The values in this table come from SevenNet-0 calculations in SevenNet and cover the shear modulus, elastic constant C12 and lattice parameter a of 12 crystals with the cubic perovskite structure.

| crystal | shear modulus (GPa) | C12 (GPa) | a (Å) |
|---|---|---|---|
| TiGeO3 | 89.03 | 130.67 | 3.879 |
| LuCuO3 | 84.23 | 109.31 | 3.744 |
| SrGeO3 | 108.60 | 102.76 | 3.859 |
| BaZrO3 | 87.12 | 85.58 | 4.255 |
| BaSnO3 | 81.42 | 81.91 | 4.187 |
| BaPbO3 | 61.45 | 44.27 | 4.359 |
| CsNbSe3 | 22.12 | 36.59 | 5.213 |
| CsCdF3 | 23.33 | 34.29 | 4.568 |
| RbCdF3 | 22.15 | 31.60 | 4.508 |
| RbHgF3 | 14.50 | 28.99 | 4.632 |
| KCdF3 | 19.88 | 28.97 | 4.475 |
| CsGaCl3 | 13.72 | 18.42 | 5.220 |

Of all entries, TiGeO3 reaches the highest elastic constant C12 (130.67 GPa), while CsGaCl3 shows the lowest (18.42 GPa). The table shows a tendency for the elastic constant C12 to increase along with the shear modulus. SrGeO3 departs from this tendency: its shear modulus is higher than that of TiGeO3 (108.60 GPa against 89.03 GPa), yet its elastic constant C12 is lower (102.76 GPa against 130.67 GPa). Replacing one element by the next heavier one in its group raises the elastic constant C12 at each step: KCdF3 28.97 GPa, RbCdF3 31.60 GPa, CsCdF3 34.29 GPa.